**Band gap and effective electron mass of crystals that contain strontium**

With PBEsol in VASP 6.6.1, the band gap and effective electron mass were calculated for 6 crystals that contain strontium. The table collects the results. For the crystal structures, a prior relaxation with LDA was used. No calculation is needed for the mean atomic mass, which follows from the formula alone.

```
crystal             band gap (eV)  electron mass (mₑ)  mean atomic mass (u)
Sr2HfPbO6 (I4/m)              2.6                0.41                 65.69
BaSrHf2O6 (P4/mmm)            3.6                0.45                 67.79
BaSrZr2O6 (P4/mmm)            3.3                0.47                 50.34
BaSrTi2O6 (P4/mmm)            1.8                0.54                 41.67
SrAu2Se4 (I4_1/a)             0.4                0.63                113.92
SrAu2S4 (I4_1/a)              0.8                0.99                 87.11
```

On the whole, effective electron mass and band gap move in opposite directions: where the effective electron mass is larger, the band gap tends to be smaller. For BaSrHf2O6 and Sr2HfPbO6 the tendency is reversed: effective electron mass 0.45 mₑ against 0.41 mₑ, band gap 3.6 eV against 2.6 eV, so BaSrHf2O6 has the larger effective electron mass but the larger band gap.

At the top end of the band gap range stands BaSrHf2O6 with 3.6 eV. The bottom end is SrAu2Se4 with 0.4 eV. For the crystals that contain barium, 3 in number, the mean band gap is 2.9 eV. The rest come to 1.3 eV.